## Survey of mean nearest-neighbour distance and density of states near the Fermi level in films with (111) faces that contain aluminium

For 8 films with (111) faces that contain aluminium, the mean nearest-neighbour distance and density of states near the Fermi level were calculated with PBE in GPAW. The results follow.

| crystal | crystal structure | film | mean nearest-neighbour distance (Å) | DOS within 0.2 eV of the Fermi level (states/eV per atom) |
|---|---|---|---|---|
| Zr3Al(111) | – | 8 Å, Al at the surface | 3.02 | 1.810 |
| AlCu(111) | – | 8 Å, Al at the surface | 2.57 | 0.311 |
| Al3Ni(111) | Cu3Au type | 11.1 Å | 2.61 | 0.389 |
| TiAl2(111) | fluorite | 17.8 Å | 2.66 | 0.861 |
| Zr9AlTl2(111) | – | 8 Å, Tl at the surface | 3.01 | 1.692 |
| Zr9AlCd2(111) | – | 8 Å, Cd at the surface | 3.02 | 1.455 |
| Al(111) | fcc | 9.3 Å | 2.85 | 0.487 |
| Mg2Zr9Al(111) | – | 8 Å, Mg at the surface | 3.00 | 1.580 |

Zr3Al(111) shows the highest density of states near the Fermi level of the set, 1.810 states/eV per atom, and AlCu(111) the lowest, 0.311 states/eV per atom. A larger mean nearest-neighbour distance generally goes with a higher density of states near the Fermi level. An exception is Zr9AlCd2(111). With a larger mean nearest-neighbour distance than Zr9AlTl2(111) (3.02 Å and 3.01 Å), it has the lower density of states near the Fermi level (1.455 states/eV per atom and 1.692 states/eV per atom). For the 4 entries that contain zirconium, the mean density of states near the Fermi level comes to 1.634 states/eV per atom. For the rest it is 0.512 states/eV per atom.